## The lattice parameter a and lattice parameter b of crystals of space group Pmm2 that contain antimony

Here we look at 11 crystals of space group Pmm2 that contain antimony. For each one, the table gives the lattice parameter a and lattice parameter b as calculated with rev-vdW-DF2 using CP2K 2026.2.

| crystal | a (Å) | b (Å) |
|---|---|---|
| Ag6SnSb | 4.8462 | 6.0845 |
| Au6SnSb | 4.5978 | 5.8203 |
| AlGaBiSb | 4.4840 | 4.4934 |
| GaInSbAs | 4.3682 | 4.3993 |
| Cu6SnSb | 4.2791 | 5.5800 |
| GaInSbP | 4.2623 | 4.3207 |
| AlGaSbAs | 4.2310 | 4.2380 |
| AlGaSbP | 4.1319 | 4.1474 |
| Al4SbAs2P | 4.1006 | 4.1021 |
| Al3InSbP3 | 4.0904 | 4.0916 |
| GaInSbN | 3.3511 | 4.2626 |

Next, compare lattice parameter b and lattice parameter a. In this table, a larger lattice parameter b usually goes along with a larger lattice parameter a. Exceptions do occur, such as GaInSbN compared with AlGaSbP. With 4.2626 Å against 4.1474 Å, GaInSbN has the larger lattice parameter b, but its lattice parameter a (3.3511 Å) is smaller than that of AlGaSbP (4.1319 Å). Among these crystals, Ag6SnSb has the largest lattice parameter b (6.0845 Å). The smallest value, 4.0916 Å, is found for Al3InSbP3. Calculations of this kind do not tell us whether all of these crystals can be made, and some of them exist only on paper.